Table of Grüneisen parameter, elastic constant C11, density and linear thermal expansion coefficient at 300 K for crystals that contain ruthenium

This memo reports Grüneisen parameter, elastic constant C11, density and linear thermal expansion coefficient at 300 K for 13 crystals that contain ruthenium. All values come from PET-OMAD-S calculations in UPET 0.3.1.

\begin{tabular}{lrrrr}
\hline
crystal & Grüneisen parameter at 300 K & C11 (GPa) & density (g/cm³) & linear thermal expansion at 300 K (×10⁻⁶/K) \\
\hline
PtRu3 (Cu3Au type) & 2.506 & 540.04 & 15.09 & 8 \\
TaRu3 (Cu3Au type) & 2.296 & 399.21 & 14.07 & 7 \\
RuWGe2 (Heusler) & 2.741 & 306.51 & 12.48 & 12 \\
CuRu (WC type) & 1.927 & 342.22 & 10.82 & 9 \\
HfPdRuSi2 (I-4m2) & 2.077 & 274.28 & 9.71 & 9 \\
AlGaRu2 (Heusler) & 2.058 & 295.03 & 9.37 & 10 \\
NbAlRu2 (Heusler) & 1.701 & 402.34 & 9.32 & 6 \\
LiIn2Ru (Heusler) & 1.747 & 130.40 & 8.44 & 13 \\
Ti2RuMo (P4/mmm) & 1.672 & 291.88 & 8.28 & 8 \\
AlRu (CsCl type) & 1.810 & 299.73 & 8.08 & 8 \\
YRu2P2 (I4/mmm) & 1.930 & 301.46 & 7.70 & 9 \\
CaRu2Ge2 (I4/mmm) & 1.608 & 183.61 & 7.28 & 11 \\
VRuSi (half-Heusler) & 1.977 & 242.03 & 6.63 & 8 \\
\hline
\end{tabular}

The Grüneisen parameter and the density mostly increase together across the table. One exception is VRuSi compared with NbAlRu2. Its Grüneisen parameter is larger (1.977 against 1.701), while its density is lower (6.63 g/cm³ against 9.32 g/cm³). PtRu3 has the highest density in the table, at 15.09 g/cm³, and VRuSi the lowest, at 6.63 g/cm³.